# The density of states near the Fermi level and substitution energy of some manganese-doped crystals

The table gives calculated values for 10 manganese-doped crystals. It shows the density of states near the Fermi level and substitution energy. We used PBE in the unnamed plane-wave code for all of them.

| crystal | crystal structure | defect | DOS within 0.4 eV of the Fermi level (states/eV per atom) | substitution energy (eV) |
|---|---|---|---|---|
| Fe4Co3Ni | Im-3m | Mn-doped, cell of 32 atoms | 0.86 | 0.1 |
| Ta4Co2N | Fd-3m | Mn-doped, cell of 28 atoms | 0.95 | 0.3 |
| Ni3Pt2 | C2/m | Mn-doped, cell of 30 atoms | 1.40 | -0.6 |
| Ti2CoNiSi8 | Cmmm | Mn-doped, cell of 24 atoms | 0.38 | 1.2 |
| NbCrP | Pnma | Mn-doped, cell of 24 atoms | 0.75 | -0.4 |
| CoWP | Pnma | Mn-doped, cell of 24 atoms | 0.66 | 0.0 |
| TaRe | Cmmm | Mn-doped, cell of 32 atoms | 0.59 | 0.5 |
| TaNb2P3 | P-6m2 | Mn-doped, cell of 24 atoms | 0.33 | 1.9 |
| ZrRu | CsCl type | Mn-doped, cell of 32 atoms | 0.36 | 1.4 |
| Co9S8 | Fm-3m | Mn-doped, cell of 34 atoms | 0.50 | 0.2 |

- There is a trend in the table. Crystals with a higher substitution energy tend to have a lower density of states near the Fermi level.
- Compare Mn-doped Ta4Co2N with Mn-doped CoWP. The substitution energy is higher for Mn-doped Ta4Co2N (0.3 eV) than for Mn-doped CoWP (0.0 eV). But the density of states near the Fermi level of Mn-doped Ta4Co2N (0.95 states/eV per atom) is higher than that of Mn-doped CoWP (0.66 states/eV per atom).
- In the table, the density of states near the Fermi level ranges from 0.33 states/eV per atom for Mn-doped TaNb2P3 to 1.40 states/eV per atom for Mn-doped Ni3Pt2. So Mn-doped Ni3Pt2 has the highest density of states near the Fermi level and Mn-doped TaNb2P3 the lowest density of states near the Fermi level.
- The 3 crystals that contain nickel have a mean density of states near the Fermi level of 0.88 states/eV per atom. For the rest, the mean is 0.59 states/eV per atom.

The defect energies are for neutral defects. Atoms are exchanged with the pure elements.